Table of band gaps for crystals that contain potassium

For 16 crystals that contain potassium, the band gaps were calculated with MS2 using GPAW 26.7.0, and the results are collected below. The geometries come from a prior relaxation with PBE. Mean atomic masses follow directly from the formulas and are not calculation results.

| crystal | structure | mean atomic mass (u) | band gap (eV) |
|---|---|---|---|
| KAu3O2 | P-3m1 | 110 | 1.805 |
| K2HgSiSe4 | I-4 | 78 | 1.837 |
| RbKHgO2 | I4mm | 71 | 2.439 |
| KNaTe | Pnma | 63 | 2.548 |
| KTlF4 | I4/mcm | 53 | 2.708 |
| KAuF4 | I4/mcm | 52 | 2.957 |
| KLiTe2H2 | Pm | 51 | 2.784 |
| KLaRu2O6 | P4/mmm | 48 | 0.000 |
| KZn4AsO3 | P-6m2 | 47 | 0.000 |
| RbKCd2F6 | Fm-3m | 46 | 3.314 |
| KMgAs | P4/nmm | 46 | 1.639 |
| KAuSeO6 | P312 | 46 | 1.859 |
| K2Na2PBr | P4mm | 39 | 0.593 |
| KCl | rock salt | 37 | 5.670 |
| KCl | CsCl type | 37 | 5.536 |
| KMg4AsO3 | P-6m2 | 29 | 1.732 |

Grouping the crystals by whether they contain oxygen gives a mean band gap of 1.306 eV for the 6 that do and 2.959 eV for the others. Within these crystals, the mean atomic mass gives little guide to the band gap.